We calculated formation energy, minimum direct gap and density for 17 crystals that contain aluminium. The method was r2SCAN and the program was the unnamed code. The results are collected in the table below.

```
crystal,structure,formation energy (eV/atom),minimum direct gap (eV),density (g/cm³)
LaHfAlPbO6,F-43m,-3.114,3.7,8.711
YAl2BiO6,R32,-2.920,3.2,7.126
TiAl2Ru,F-43m,-0.637,0.6,5.888
AlAgHg2S4,I-42m,-0.575,0.9,5.858
Y6ScAlN8,C2/m,-1.809,0.9,5.524
LaScAl2O6,I-42m,-3.481,3.5,5.445
AlIn4Sb5,Cm,-0.243,0.4,5.357
AlGaIn2AsP3,Cm,-0.475,1.3,4.356
Sc3AlGa2N6,Cm,-1.381,2.6,4.327
Al2In2S5O,C2,-1.135,1.2,4.257
YSc2AlO6,P-6m2,-3.492,4.0,4.082
Al3SbAs2,P3m1,-0.472,1.2,3.905
ScAlAsN,P3m1,-1.224,2.1,3.702
Al4GaP5,I-4,-0.702,2.4,2.693
Al2CS,R3m,-0.624,2.2,2.637
Al7GaP8,Pm,-0.713,2.2,2.560
Al4P3N,R3m,-0.699,0.9,2.499
```

LaHfAlPbO6 has the highest density in the table, 8.711 g/cm³. At the other end, Al4P3N has the lowest density, 2.499 g/cm³. The formation energy and the density show no clear relation in this table. Of the crystals in the table, 4 contain phosphorus. These have a mean density of 3.027 g/cm³. The other crystals have a mean of 5.140 g/cm³.